We calculated the maximum atomic spin moment and density of states near the Fermi level of 9 gold-doped crystals with r2SCAN, running the calculations in VASP 6.6.1. The table gathers the results. The geometry of each crystal comes from an earlier relaxation with PBEsol, a separate method.

```
crystal     crystal structure                      defect  max. spin moment of an atom (μB)  DOS within 0.4 eV of the Fermi level (states/eV per atom)
CaNi4O8                  R-3m  Au-doped, cell of 26 atoms                               1.6                                                      0.225
Al4Co2CuIr               R-3m  Au-doped, cell of 32 atoms                               1.2                                                      0.327
Al2NiO4                spinel  Au-doped, cell of 28 atoms                               1.8                                                      0.335
FeCo                CsCl type  Au-doped, cell of 32 atoms                               3.0                                                      0.501
AlCoCu2                  P4mm  Au-doped, cell of 32 atoms                               1.0                                                      0.519
FePd3              Cu3Au type  Au-doped, cell of 32 atoms                               3.5                                                      0.752
Fe3Ni13                 P-6m2  Au-doped, cell of 48 atoms                               3.1                                                      0.768
CoNi                  WC type  Au-doped, cell of 36 atoms                               1.9                                                      0.978
NiPt                   P4/mmm  Au-doped, cell of 32 atoms                               0.9                                                      1.004
```

- If you look for a link between density of states near the Fermi level and maximum atomic spin moment here, you will not find a clear one.
- Scanning the maximum atomic spin moment column, you will find the largest value for Au-doped FePd3, at 3.5 μB, and the smallest for Au-doped NiPt, at 0.9 μB.
- Averaged over the 3 crystals that contain iron, the maximum atomic spin moment is 3.2 μB, compared with 1.4 μB for the remaining crystals.